Crystals of space group P-6m2: volume per atom and Fermi velocity

Below you'll find volume per atom and Fermi velocity for 11 crystals of space group P-6m2. These are calculated values (vdW-DF-cx, run in SIESTA 5.4.2).

```
crystal  volume per atom (Å³)  mean Fermi velocity (×10⁵ m/s)
TaNbN2                  10.57                            4.40
HfWN2                   10.81                            2.76
BSbN2                   12.29                            3.42
ZnSnN2                  15.00                            2.66
Co2PI                   15.83                            2.91
Ni2PI                   16.79                            3.42
InCo2Sb                 16.96                            3.73
ZrTiGe2                 18.79                            3.84
Cu2SnSb                 19.33                            8.39
Pd2BiAs                 20.28                            8.13
Pd2BiSb                 21.83                            8.52
```

The volume per atom ranges from 10.57 Å³ for TaNbN2 up to 21.83 Å³ for Pd2BiSb. Crystals with a larger volume per atom mostly have a higher Fermi velocity as well, though not in every case. Co2PI doesn't fit that tendency. Its volume per atom is larger than that of TaNbN2 (15.83 Å³ against 10.57 Å³), yet its Fermi velocity is lower (2.91 ×10⁵ m/s against 4.40 ×10⁵ m/s). The mean volume per atom is 12.17 Å³ among the 4 crystals that contain nitrogen and 18.54 Å³ among the remaining ones.